For 6 crystals of space group P-31m, we calculated the elastic constant C11 and elastic constant C12 with PBEsol, running GPAW 26.7.0. Here is what came out. The mean atomic mass is not a calculated result. It follows directly from the formula.

```
crystal	C11 (GPa)	mean atomic mass (u)	C12 (GPa)
PbAs2O6	273	50.3	114.6
MgSn2Br6	44	82.3	26.4
SrPt2O6	197	63.8	116.7
SrPd2O6	179	44.1	107.7
HgAs2O6	302	49.6	147.3
SrNi2O6	189	33.4	102.3
```

On the whole, the elastic constant C11 follows the elastic constant C12 upward, although some crystals may not fit the trend. A case that breaks the pattern is SrPt2O6 next to PbAs2O6. Its elastic constant C12 is higher, 116.7 GPa compared with 114.6 GPa, and still its elastic constant C11 is lower, 197 GPa compared with 273 GPa. The series SrNi2O6 102.3 GPa, SrPd2O6 107.7 GPa, SrPt2O6 116.7 GPa changes one element down a group, and the elastic constant C12 goes up every time. None of the other crystals reaches the elastic constant C12 of HgAs2O6, which is 147.3 GPa, and none goes below that of MgSn2Br6, which is 26.4 GPa.